Calculated density and volume per atom of crystals of three elements

The following table reports the density and volume per atom of 15 crystals of three elements. All values were computed at the PBEsol level with VASP 6.6.1.

| crystal | density (g/cm³) | volume per atom (Å³) |
|---|---|---|
| Cr2WN3 (P-6m2) | 10.49 | 8.7 |
| MgGe2O5 (P-1) | 5.09 | 10.2 |
| ZrHf3O8 (R-3m) | 9.84 | 10.6 |
| Ta4Nb3C7 (R-3m) | 11.73 | 11.0 |
| TaNb3O8 (P2/m) | 6.97 | 11.7 |
| Si3Pb3N8 (R3) | 7.58 | 12.8 |
| SiPb2N4 (Imma) | 9.20 | 12.9 |
| VTlC2 (R3m) | 8.15 | 14.2 |
| TiRh2W (P4/mmm) | 12.58 | 14.4 |
| ThRu3Si2 (P6/mmm) | 10.16 | 16.1 |
| Li4PbP2 (R-3m) | 3.76 | 18.7 |
| InPt2Sb (Pmn2_1) | 13.54 | 19.2 |
| ZrGaAu (half-Heusler) | 9.87 | 20.1 |
| ScAuS2 (R-3m) | 5.76 | 22.1 |
| Cd6BiAs3 (R-3m) | 7.09 | 25.9 |

Of all entries, Cd6BiAs3 shows the largest volume per atom, 25.9 Å³, and Cr2WN3 the smallest, 8.7 Å³. Within this set, the volume per atom does not vary in any consistent way with the density.

Density follows directly from two quantities, the mean atomic mass and the volume per atom, as their ratio. When these are expressed in u and Å³, respectively, the factor 1.6605 converts the ratio to g/cm³. Despite a similar density, 9.84 g/cm³ for ZrHf3O8 and 9.87 g/cm³ for ZrGaAu, the two crystals differ considerably in volume per atom: 10.6 Å³ and 20.1 Å³. The mean volume per atom is 10.8 Å³ for the 3 crystals that contain oxygen and 16.3 Å³ for the rest of the set.